# Results for crystals that contain silicon: volumes per atom

The table lists the volumes per atom of 12 crystals that contain silicon, as calculated with PBE in CP2K. Values of mean atomic mass are taken from the formula and were not calculated.

| crystal | mean atomic mass (u) | volume per atom (Å³) |
|---|---|---|
| VSi2 (P6_222) | 35.70 | 12.779 |
| Pd4SiGe3 (Pm) | 83.96 | 16.433 |
| TiNi2MoSi2 (Pmc2_1) | 52.90 | 12.992 |
| WSi2 (fluorite) | 80.00 | 17.042 |
| CoPdSi4 (P4/mmm) | 46.28 | 14.390 |
| SiGeC (Cm) | 37.58 | 14.542 |
| Hf3SiO8 (Immm) | 57.63 | 11.377 |
| MgZnSiGeO6 (R3) | 28.64 | 9.886 |
| MoSiGe (P4/mmm) | 65.55 | 14.636 |
| SiGe5 (P-3m1) | 65.21 | 23.465 |
| Co3NiSi8 (C2/m) | 38.35 | 12.893 |
| VSiC2 (P3m1) | 25.76 | 11.009 |

The largest volume per atom in the table is found for SiGe5 (23.465 Å³), the smallest for MgZnSiGeO6 (9.886 Å³). In general, the volume per atom is larger where the mean atomic mass is higher. An exception is seen for Hf3SiO8 and SiGeC: Hf3SiO8 has the higher mean atomic mass of the two (57.63 u against 37.58 u), yet its volume per atom is smaller (11.377 Å³ against 14.542 Å³). A similar mean atomic mass, 65.55 u for MoSiGe and 65.21 u for SiGe5, is accompanied by a clearly different volume per atom: 14.636 Å³ and 23.465 Å³ respectively.